**Computed volume per atom, density and Fermi velocity of crystals that contain gold**

I ran BEEF-vdW calculations in VASP for 9 crystals that contain gold, and the table gives their volume per atom, density and Fermi velocity. The mean atomic mass column is derived from the formulas, not from the calculations.

| crystal | structure | volume per atom (Å³) | density (g/cm³) | mean atomic mass (u) | mean Fermi velocity (×10⁵ m/s) |
|---|---|---|---|---|---|
| AuPt3 | I4/mmm | 16.533 | 19.64 | 195.6 | 2.83 |
| AuPt | CsCl type | 17.274 | 18.84 | 196.0 | 3.95 |
| Au3Pt | Cu3Au type | 17.879 | 18.25 | 196.5 | 6.77 |
| HfAu2 | I4/mmm | 18.983 | 16.69 | 190.8 | 2.91 |
| NbAu2 | I4/mmm | 18.116 | 14.88 | 162.3 | 3.29 |
| AuPd | CsCl type | 17.252 | 14.60 | 151.7 | 4.09 |
| NiAu | CsCl type | 14.703 | 14.44 | 127.8 | 2.07 |
| AuPd3 | I4/mmm | 16.448 | 13.03 | 129.1 | 2.15 |
| YAu2 | I4/mmm | 21.751 | 12.29 | 160.9 | 6.35 |

The highest Fermi velocity in the table belongs to Au3Pt (6.77 ×10⁵ m/s), the lowest to NiAu (2.07 ×10⁵ m/s). Where the Fermi velocity is higher, the volume per atom is mostly larger too. The tendency does not hold for AuPd and HfAu2. With 4.09 ×10⁵ m/s against 2.91 ×10⁵ m/s, AuPd has the higher Fermi velocity, but its volume per atom, 17.252 Å³, is smaller than that of HfAu2, 18.983 Å³.